### On the mean nearest-neighbour distance and surface energy of films with (11-20) faces

Listed below are the mean nearest-neighbour distance and surface energy of 13 films with (11-20) faces, each of them calculated at the PET-OMAD-S level with UPET.

| crystal | crystal structure | film | mean nearest-neighbour distance (Å) | surface energy (J/m²) |
|---|---|---|---|---|
| AlBN2(11-20) | P3m1 | 7.2 Å | 1.59 | 1.10 |
| NbMo2CN2(11-20) | P3m1 | 8.8 Å | 2.09 | 2.72 |
| WP(11-20) | WC type | 9.6 Å | 2.42 | 2.48 |
| GaInSbP(11-20) | P3m1 | 4.2 Å | 2.43 | 0.33 |
| Mg2SeS(11-20) | R3m | 10.1 Å | 2.43 | 0.53 |
| Cd5Se2S3(11-20) | R3m | 4.3 Å | 2.47 | 0.32 |
| CdHgSeS(11-20) | R3m | 4.3 Å | 2.49 | 0.23 |
| IrRu(11-20) | WC type | 9.6 Å | 2.59 | 3.54 |
| SnPbSeS(11-20) | R3m | 6.3 Å | 2.66 | 0.52 |
| Al2In(11-20) | CdI2 type | 6.0 Å | 2.82 | 0.63 |
| Sn3TeSe2(11-20) | P-3m1 | 6.5 Å | 2.90 | 0.55 |
| BaSrPI(11-20) | R3m | 6.9 Å | 3.05 | 0.59 |
| YSc(11-20) | WC type | 10.3 Å | 3.23 | 1.07 |

In this table, the surface energy and the mean nearest-neighbour distance do not appear to be related in any clear way. The largest mean nearest-neighbour distance in the table is found for YSc(11-20), namely 3.23 Å, and the smallest for AlBN2(11-20), namely 1.59 Å.